## Log entry, crystals of space group Imm2: net spin moments per atom

Below are calculated net spin moments per atom for 10 crystals of space group Imm2. The method throughout is r2SCAN, and the code is VASP 6.6.1. The atomic positions and cell shapes used here were obtained earlier with PBEsol. No calculation is needed for the mean atomic mass: it follows from the chemical formula.

| crystal | net moment per atom (μB) | mean atomic mass (u) |
|---|---|---|
| Fe2CoCuB4 | 0.28 | 35 |
| Nb2CrCN2 | 0.36 | 46 |
| NbV2WO8 | 0.42 | 42 |
| Fe3NiB4 | 0.51 | 34 |
| CoNiCu2 | 0.57 | 61 |
| AlCo2Cu2 | 0.61 | 54 |
| TaCo2Ru2W | 0.62 | 114 |
| CoNi2Pt2 | 0.84 | 113 |
| SrEuSi2Ge2 | 1.14 | 74 |
| Fe2CoNi | 1.93 | 57 |

The net spin moment per atom and the mean atomic mass mostly rise together here, with a few crystals out of step. Take Fe2CoNi (net spin moment per atom 1.93 μB, mean atomic mass 57 u) and TaCo2Ru2W (net spin moment per atom 0.62 μB, mean atomic mass 114 u). The first has the larger net spin moment per atom, but its mean atomic mass is lower, which goes against the trend. The net spin moment per atom ranges from 0.28 μB for Fe2CoCuB4 up to 1.93 μB for Fe2CoNi. Although AlCo2Cu2 and TaCo2Ru2W are close in net spin moment per atom (0.61 μB and 0.62 μB), they are well apart in mean atomic mass (54 u and 114 u).